The following table reports the lattice parameter a and band gap of 10 crystals of space group P4/nbm that contain oxygen. All values were computed at the PBEsol level with the unnamed code. The band gaps reported here were calculated with PBEsol, which usually yields values smaller than those measured.

| crystal | a (Å) | band gap (eV) |
|---|---|---|
| SrCaRu2O6 | 5.424 | 0.0 |
| LaTiAl2O6 | 5.198 | 0.0 |
| BiVO4 | 5.586 | 1.3 |
| LaScAl2O6 | 5.225 | 2.8 |
| LaAl2BiO6 | 5.317 | 2.9 |
| LaLuAl2O6 | 5.249 | 3.4 |
| ZrSiO4 | 5.070 | 3.4 |
| ZrGeO4 | 5.117 | 3.6 |
| YNbO4 | 5.318 | 3.6 |
| YTaO4 | 5.309 | 4.2 |

We find no systematic dependence of the band gap on the lattice parameter a among these crystals.